The values in the table come from SevenNet-l3i5 calculations in SevenNet and give the density and mean nearest-neighbour distance of 14 crystals that contain tin. The mean atomic mass is given by the formula and is not a calculated result. Some of these crystals exist only on paper, and calculations of this kind do not show which of them can be made.

\begin{tabular}{lrrrr}
\hline
crystal & structure & mean atomic mass (u) & density (g/cm³) & mean nearest-neighbour distance (Å) \\
\hline
TiSiSn2O8 & P3m1 & 36.8 & 2.453 & 1.7484 \\
SnO2 & P6\_222 & 50.2 & 3.533 & 1.9477 \\
Si2GeSn & Pmm2 & 61.9 & 4.199 & 2.4560 \\
SnBrCl & P4/nmm & 78.0 & 4.248 & 3.0830 \\
Ge3SnS4 & Pmmm & 58.1 & 4.491 & 2.7417 \\
Sc2SnPbO6 & Pmm2 & 51.2 & 5.304 & 2.0809 \\
GeSn & Pmma & 95.7 & 5.433 & 2.5939 \\
GeSn4 & R-3m & 109.5 & 5.453 & 2.7518 \\
NaLaTiSnO6 & P4mm & 42.4 & 5.508 & 2.1212 \\
Sn3Se2S & Cmmm & 91.0 & 5.634 & 2.9610 \\
Ga2CdSnO6 & P-6m2 & 46.7 & 5.867 & 2.0434 \\
Sn3N4 & I-43d & 58.9 & 6.233 & 2.0723 \\
Sn2PbSe3 & P-3m1 & 113.6 & 6.598 & 3.0475 \\
Hf2TiSnO8 & Immm & 54.3 & 7.387 & 2.0307 \\
\hline
\end{tabular}

Crystals with a higher mean atomic mass tend to have a larger mean nearest-neighbour distance as well, though the relation is not strict. Compared with NaLaTiSnO6, Hf2TiSnO8 has a higher mean atomic mass, 54.3 u against 42.4 u, but a mean nearest-neighbour distance that is smaller, 2.0307 Å against 2.1212 Å. With 58.1 u and 58.9 u, the mean atomic mass of Ge3SnS4 and Sn3N4 is almost equal, while the mean nearest-neighbour distance is 2.7417 Å for Ge3SnS4 and 2.0723 Å for Sn3N4. SnBrCl has the largest mean nearest-neighbour distance in the table, 3.0830 Å, and TiSiSn2O8 has the smallest, 1.7484 Å.